For 10 crystals of space group F-43m that contain nickel, we calculate the volume per atom and formation energy with PBEsol, running the calculations in GPAW, and collect the results in the table below. We take the mean atomic mass straight from each formula rather than from the calculations.

```json
[
  {"crystal": "NiAu2Sn", "volume per atom (Å³)": 16.609, "mean atomic mass (u)": 142.84, "formation energy (eV/atom)": 0.00},
  {"crystal": "NiAg2Sn", "volume per atom (Å³)": 16.128, "mean atomic mass (u)": 98.29, "formation energy (eV/atom)": 0.02},
  {"crystal": "LiNiRhBi", "volume per atom (Å³)": 14.940, "mean atomic mass (u)": 94.38, "formation energy (eV/atom)": -0.11},
  {"crystal": "YHfNi4", "volume per atom (Å³)": 14.009, "mean atomic mass (u)": 83.69, "formation energy (eV/atom)": -0.43},
  {"crystal": "ZnNiAuPd", "volume per atom (Å³)": 13.784, "mean atomic mass (u)": 106.87, "formation energy (eV/atom)": -0.19},
  {"crystal": "ZrNi4Sn", "volume per atom (Å³)": 13.304, "mean atomic mass (u)": 74.12, "formation energy (eV/atom)": -0.43},
  {"crystal": "NiCu2Sn", "volume per atom (Å³)": 13.296, "mean atomic mass (u)": 76.12, "formation energy (eV/atom)": -0.08},
  {"crystal": "ZrInNi4", "volume per atom (Å³)": 13.261, "mean atomic mass (u)": 73.47, "formation energy (eV/atom)": -0.43},
  {"crystal": "ZrNi4Ag", "volume per atom (Å³)": 12.786, "mean atomic mass (u)": 72.31, "formation energy (eV/atom)": -0.38},
  {"crystal": "ZrNi4Pd", "volume per atom (Å³)": 12.523, "mean atomic mass (u)": 72.07, "formation energy (eV/atom)": -0.47}
]
```

The volume per atom ranges from 12.523 Å³ for ZrNi4Pd up to 16.609 Å³ for NiAu2Sn. Crystals with a higher mean atomic mass mostly have a larger volume per atom as well. With a mean atomic mass of 106.87 u, ZnNiAuPd outranks LiNiRhBi at 94.38 u. Its volume per atom, however, comes out smaller: 13.784 Å³ for ZnNiAuPd against 14.940 Å³ for LiNiRhBi. Swapping one element for its heavier neighbour in the same group raises the volume per atom each time: NiCu2Sn 13.296 Å³, NiAg2Sn 16.128 Å³, NiAu2Sn 16.609 Å³.